The following table lists 12 crystals that contain tungsten together with their density and mean nearest-neighbour distance, values that were obtained from PET-OMAD-S calculations carried out in UPET 0.3.1. Unlike the other columns, the mean atomic mass is not calculated but simply follows from the formula of each crystal.

```json
[
  {"crystal": "WMo3N2", "structure": "Pmm2", "mean atomic mass (u)": 83, "density (g/cm³)": 11.7, "mean nearest-neighbour distance (Å)": 2.09},
  {"crystal": "ZrHfV2W2", "structure": "Pmma", "mean atomic mass (u)": 123, "density (g/cm³)": 12.1, "mean nearest-neighbour distance (Å)": 2.76},
  {"crystal": "WMo2", "structure": "Cmmm", "mean atomic mass (u)": 125, "density (g/cm³)": 13.5, "mean nearest-neighbour distance (Å)": 2.72},
  {"crystal": "AuW", "structure": "CsCl type", "mean atomic mass (u)": 190, "density (g/cm³)": 19.4, "mean nearest-neighbour distance (Å)": 2.77},
  {"crystal": "ZrW2C3", "structure": "Immm", "mean atomic mass (u)": 82, "density (g/cm³)": 12.5, "mean nearest-neighbour distance (Å)": 2.19},
  {"crystal": "ZnWSe4", "structure": "Cc", "mean atomic mass (u)": 94, "density (g/cm³)": 7.0, "mean nearest-neighbour distance (Å)": 2.43},
  {"crystal": "Ta5WN3", "structure": "Cm", "mean atomic mass (u)": 126, "density (g/cm³)": 16.2, "mean nearest-neighbour distance (Å)": 2.12},
  {"crystal": "TaW7", "structure": "P-4m2", "mean atomic mass (u)": 183, "density (g/cm³)": 18.8, "mean nearest-neighbour distance (Å)": 2.60},
  {"crystal": "TaWC2", "structure": "P-6", "mean atomic mass (u)": 97, "density (g/cm³)": 14.1, "mean nearest-neighbour distance (Å)": 2.11},
  {"crystal": "HfW2N3", "structure": "P-3m1", "mean atomic mass (u)": 98, "density (g/cm³)": 15.6, "mean nearest-neighbour distance (Å)": 2.16},
  {"crystal": "WSiGe2O8", "structure": "Cmm2", "mean atomic mass (u)": 40, "density (g/cm³)": 6.9, "mean nearest-neighbour distance (Å)": 1.85},
  {"crystal": "VW", "structure": "Cmmm", "mean atomic mass (u)": 117, "density (g/cm³)": 13.5, "mean nearest-neighbour distance (Å)": 2.62}
]
```

In most cases, a crystal whose mean nearest-neighbour distance is larger than that of another also has the higher mean atomic mass of the two, though some pairs depart from this pattern. An exception can be seen in ZrHfV2W2 compared with TaW7, since ZrHfV2W2 has a larger mean nearest-neighbour distance (2.76 Å as opposed to 2.60 Å) but a lower mean atomic mass (123 u as opposed to 183 u). ZrHfV2W2 and AuW share almost the same mean nearest-neighbour distance (2.76 Å as against 2.77 Å), and yet the mean atomic mass of ZrHfV2W2, 123 u, stands clearly apart from the 190 u of AuW.